The table contains 7 crystals of space group P-43m together with their band gaps, which were calculated with LDA in PySCF. The atomic positions and cell shapes came from an earlier relaxation with PBE. No calculation was needed for the mean atomic mass, as it was obtained from the formula of each crystal.

```
crystal   mean atomic mass (u)  band gap (eV)
SiC7                        14          2.981
Ga3InP4                     56          0.802
Al4As3P                     45          1.410
Al4Sb3As                    69          0.675
ZnCd3Te4                   114          0.510
Al4AsP3                     34          1.302
Al4SbAs3                    57          0.659
```

I found that a larger band gap usually went together with a lower mean atomic mass. This did not hold for Al4As3P and Al4AsP3. The band gap of Al4As3P was larger, 1.410 eV against 1.302 eV, yet its mean atomic mass was higher, 45 u against 34 u. The band gap ranged from 0.510 eV for ZnCd3Te4 to 2.981 eV for SiC7.

As a rule, LDA gives band gaps that are smaller than those measured.